Computed band gap and bulk modulus for crystals of three elements

Below are 6 crystals of three elements. The columns give their band gap and bulk modulus. These values come from PBE+D3(BJ) calculations in VASP.

| crystal | structure | band gap (eV) | bulk modulus (GPa) |
|---|---|---|---|
| ZrTeSe | P-6m2 | 0.000 | 35.07 |
| Zr3Se4S2 | C2/m | 0.194 | 36.83 |
| Bi4Se3S3 | P2/m | 0.344 | 37.14 |
| TiSnSe4 | P-3m1 | 0.000 | 38.03 |
| W2TeSe3 | Pmc2_1 | 0.813 | 54.46 |
| MoPBr | P6_3mc | 0.000 | 64.02 |

Knowing the band gap does not help to predict the bulk modulus for these crystals.